I computed the minimum direct gaps for 16 crystals that contain bismuth with SCAN, using VASP, and collect the results in the following table. All structures were first relaxed with r2SCAN, and I used them as they were. I obtained the mean atomic mass from the formula of each crystal, not from the calculations.

| crystal | structure | minimum direct gap (eV) | mean atomic mass (u) |
|---|---|---|---|
| CsNb2BiO7 | P4/mmm | 2.51 | 58 |
| CaCdBiF | P4/nmm | 0.42 | 95 |
| VBiSe4 | Cmcm | 0.72 | 96 |
| GaBiTeS2 | Imm2 | 1.44 | 94 |
| SrTa2Bi2O9 | I4/mmm | 3.03 | 72 |
| BiPO4 | Cmcm | 4.42 | 51 |
| BaNaZrBiO6 | P4/nmm | 1.92 | 56 |
| Bi2Se3 | Pnma | 1.14 | 131 |
| BiVO4 | I4_1/a | 2.44 | 54 |
| Ca4Bi2O | I4/mmm | 1.30 | 85 |
| LaAl2BiO6 | I-42m | 2.88 | 50 |
| ZrCoBi | half-Heusler | 1.91 | 120 |
| Bi4S3O3 | P2/m | 0.73 | 98 |
| BiSbSe4 | Cmcm | 0.49 | 108 |
| K4ZnBi2 | C222_1 | 0.68 | 91 |
| BaBiO3 | C2/m | 1.17 | 79 |

I find the largest minimum direct gap for BiPO4 (4.42 eV) and the smallest for CaCdBiF (0.42 eV). In most cases, the crystal with the larger minimum direct gap has the lower mean atomic mass. I note an exception in ZrCoBi and K4ZnBi2: ZrCoBi has the larger minimum direct gap (1.91 eV, against 0.68 eV for K4ZnBi2), while its mean atomic mass of 120 u is higher than the 91 u of K4ZnBi2.

Whether all of these crystals can be made is not something these calculations show, and some exist only on paper.